**Longitudinal speed of sound, transverse speed of sound and formation energy of crystals that contain zirconium**

The table below gives the longitudinal speed of sound, transverse speed of sound and formation energy of 16 crystals that contain zirconium. All values were obtained from SevenNet-l3i5+D3(BJ) calculations carried out in SevenNet 0.13.0.

```
crystal	structure	longitudinal speed of sound (km/s)	transverse speed of sound (km/s)	formation energy (eV/atom)
ZrO2	P4_2/nmc	6.54	3.23	-3.378
Ba2ZrSnO6	P4/mmm	6.49	3.78	-2.831
ZrGeO4	I4_1/amd	7.64	3.91	-2.559
ZrSi3Sn2O12	P1	4.14	2.54	-2.362
ZrHf3O8	C222	5.73	2.39	-3.526
ZrNb2Si3O12	P1	4.19	2.10	-2.597
Zr2NiPtGe2	P-4m2	4.82	2.16	-0.884
ZrTiZn2O6	R3	6.98	3.39	-2.461
Zr4HfO10	I4/mmm	7.22	3.66	-3.395
Ba2ZrPbO6	I4/m	5.27	2.57	-2.573
ZrHf3O8	P1	5.75	3.19	-3.570
BaSrZr2O6	Pmm2	6.68	3.72	-3.297
ZrHfGe2O8	I-4	6.86	3.48	-2.636
Zr2GeO6	P-3m1	7.31	3.27	-2.588
BaZrO3	I4/mcm	6.26	3.34	-3.320
ZrHf2Si3O12	P1	3.78	1.91	-3.006
```

The formation energy gives no useful indication of the transverse speed of sound for the crystals listed here. The highest formation energy in the table is that of Zr2NiPtGe2 (-0.884 eV/atom), and the lowest is that of ZrHf3O8 (P1) (-3.570 eV/atom).